The table below lists band gaps for 12 crystals of space group R3m that contain phosphorus, calculated with mBJ in VASP. The structures had been relaxed with PBEsol beforehand. Mean atomic mass comes from the formula alone, not from the calculations.

```
crystal     mean atomic mass (u)  band gap (eV)
Al8Sb4AsP3                 54.42          1.040
FePO3                      26.96          1.709
Al8Sb4As3P                 59.91          1.102
AlGa3AsP3                  50.50          2.242
Al5As2P3                   37.77          1.994
Al4AsP3                    34.47          2.096
NiPO3                      27.53          0.000
B2SbP                      43.59          0.807
Cd2PI                      95.67          0.936
Al2SbP                     51.67          1.050
Al8Sb3AsP4                 48.75          1.216
AlBSbP                     47.63          1.335
```

Band gap ranges from 0.000 eV for NiPO3 to 2.242 eV for AlGa3AsP3. There is no discernible trend of band gap with mean atomic mass among these entries. Mean band gap: 1.509 eV for the 8 crystals that contain aluminium, 0.863 eV for the remaining ones.